Lattice parameter a and density of crystals with the rock-salt structure

Listed below are 9 crystals with the rock-salt structure with their lattice parameter a and density, all calculated with vdW-DF2 using VASP.

```
crystal  a (Å)  density (g/cm³)
NaI       6.57              3.5
BaS       6.56              4.0
NiO       4.32              6.2
YSb       6.36              5.4
PbSe      6.41              7.2
BaO       5.70              5.5
PbS       6.17              6.8
HfC       4.73             12.0
CdO       4.88              7.3
```

As a tendency, the density and the lattice parameter a move in opposite directions. The tendency does not hold for PbSe and BaO. Although PbSe has a higher density, 7.2 g/cm³ against 5.5 g/cm³, its lattice parameter a of 6.41 Å is larger than the 5.70 Å of BaO. A similar exception appears for CdO relative to NiO. Its density is higher (7.3 g/cm³ against 6.2 g/cm³), while its lattice parameter a is larger (4.88 Å against 4.32 Å). The density is almost equal for PbSe and CdO, at 7.2 g/cm³ and 7.3 g/cm³. Their lattice parameters a differ clearly, at 6.41 Å and 4.88 Å. Among these crystals, the lattice parameter a is largest for NaI (6.57 Å) and smallest for NiO (4.32 Å).